Computed net spin moment per atom and volume per atom of crystals that contain molybdenum

The table gives net spin moment per atom and volume per atom of 7 crystals that contain molybdenum. These are calculated values, obtained with PBEsol in Quantum ESPRESSO. Mean atomic mass is included for reference. It is derived from the formula alone.

| crystal | mean atomic mass (u) | net moment per atom (μB) | volume per atom (Å³) |
|---|---|---|---|
| Sr2CdMoS6 (I4/m) | 57.60 | 0.1 | 21.96 |
| AlMo4S8 (F-43m) | 51.33 | 0.0 | 17.31 |
| La2CdMoO6 (R-3) | 58.22 | 0.2 | 13.67 |
| NbMoO5 (Amm2) | 38.41 | 0.1 | 13.36 |
| FeNi2MoP2 (Amm2) | 55.19 | 0.3 | 11.39 |
| Ta2VMoO6 (R3) | 60.48 | 0.3 | 10.72 |
| CrMoN2 (P3m1) | 43.99 | 0.4 | 8.85 |

Crystals with a larger net spin moment per atom mostly have a smaller volume per atom. Sr2CdMoS6 and AlMo4S8 go against this. Sr2CdMoS6 has the larger net spin moment per atom (0.1 μB against 0.0 μB), yet its volume per atom is larger: 21.96 Å³ against 17.31 Å³. The volume per atom ranges from 8.85 Å³ for CrMoN2 to 21.96 Å³ for Sr2CdMoS6.